Calculations with SCAN in VASP provided the band gaps of 17 crystals of space group R-3m that contain oxygen, which are listed in the table below. Before these calculations, all structures were relaxed with r2SCAN. The mean atomic mass follows from the chemical formula, so it does not depend on the calculations.

```
crystal     band gap (eV)  mean atomic mass (u)
CoNiO2               0.00                    37
Li3PdOs3O8           0.00                    55
LuCuO2               2.73                    68
CoPtO2               0.00                    72
Ba3Mn2O8             1.86                    50
HfGeO4               5.00                    53
Sr3Mn2O8             1.80                    39
Al6O                 0.00                    25
CoCuO2               1.21                    39
Cs2O                 1.24                    94
NaLaO2               4.64                    48
CuAuO2               0.00                    73
Li3Fe3PdO8           0.67                    28
BaNi4O8              0.00                    38
B6O                  2.13                    12
Al2CdSO3             2.13                    35
Ca3Mn2O8             1.68                    28
```

Within this set, the mean atomic mass does not follow the band gap in any clear way. The series Ca3Mn2O8 1.68 eV, Sr3Mn2O8 1.80 eV, Ba3Mn2O8 1.86 eV differs in only one element, taken from successive rows of the same group. The band gap rises at each step.